Values of density and mean nearest-neighbour distance in a set of crystals of space group Pmmm

All entries in the table come from AM05 calculations in VASP 6.6.1 and give the density and mean nearest-neighbour distance of 18 crystals of space group Pmmm.

| crystal | density (g/cm³) | mean nearest-neighbour distance (Å) |
|---|---|---|
| CuPt3 | 19.031 | 2.67 |
| Ta3W5 | 18.706 | 2.75 |
| Ta3Mo5 | 13.238 | 2.73 |
| MnNiPdPt | 13.097 | 2.63 |
| CuPd3 | 11.521 | 2.65 |
| Ti2NbRu4W | 11.157 | 2.62 |
| Ti2TaNbRu4 | 10.914 | 2.65 |
| MnCoPd2 | 10.188 | 2.63 |
| Hf2Pb2N3F3 | 10.000 | 2.24 |
| NbPtSi2 | 9.981 | 2.65 |
| Ti2NbRu4Mo | 9.898 | 2.62 |
| InNiCuAg | 9.884 | 2.66 |
| Ni3Cu | 9.423 | 2.44 |
| Zr2Pb2N3F3 | 7.808 | 2.25 |
| HfTi2TaSi4 | 7.798 | 2.61 |
| Ti2TaVSi4 | 6.519 | 2.53 |
| Si2GeSnO8 | 5.543 | 1.83 |
| Si3SnO8 | 5.087 | 1.81 |

In most cases, the larger the mean nearest-neighbour distance, the higher the density. Compared with Ti2NbRu4W, InNiCuAg has a larger mean nearest-neighbour distance (2.66 Å versus 2.62 Å) and yet a lower density (9.884 g/cm³ versus 11.157 g/cm³). A mean density of 6.986 g/cm³ holds for the 5 crystals that contain silicon, compared with 11.913 g/cm³ for the remaining ones. For CuPt3 and CuPd3, the mean nearest-neighbour distance is almost the same, 2.67 Å and 2.65 Å, whereas the density is clearly different, 19.031 g/cm³ and 11.521 g/cm³.